The ionisation energy and minimum direct gap of 12 films that contain gallium are listed in the table below. All values were calculated at the r2SCAN level with GPAW.

```
crystal	crystal structure	film	ionisation energy (eV)	minimum direct gap (eV)
ZnGa2S4(101)	I-42m	9.3 Å	6.60	2.5
Ga2Te5(100)	I4/m	11.8 Å	5.65	1.3
CsGaS2(001)	C2/c	8.3 Å	5.55	3.2
Al2GaAs3(11-20)	P3m1	8.0 Å	5.53	1.8
GaAlAs2(11-20)	R3m	8.1 Å	5.46	1.9
Al4GaSb4As(010)	Cm	4.3 Å	5.43	1.8
AlGa4As5(100)	Imm2	6.0 Å	5.37	0.8
Al2GaSbAs2(100)	I-4m2	6.3 Å	5.14	0.7
GaCuTe2(110)	I-42d	6.4 Å	5.13	0.9
Al3Ga2Sb5(100)	Imm2	6.5 Å	5.03	0.5
AlGa4Sb5(100)	Imm2	8.8 Å	4.85	0.9
CaGaGeH(11-20)	P3m1	8.3 Å	4.29	0.9
```

Crystals with a higher ionisation energy tend to have a larger minimum direct gap as well. This tendency does not hold for Ga2Te5(100) and GaAlAs2(11-20). Although Ga2Te5(100) has the higher ionisation energy of the two (5.65 eV against 5.46 eV), its minimum direct gap, 1.3 eV, is smaller than that of GaAlAs2(11-20), 1.9 eV. The largest minimum direct gap in the table is found for CsGaS2(001) (3.2 eV), and the smallest for Al3Ga2Sb5(100) (0.5 eV).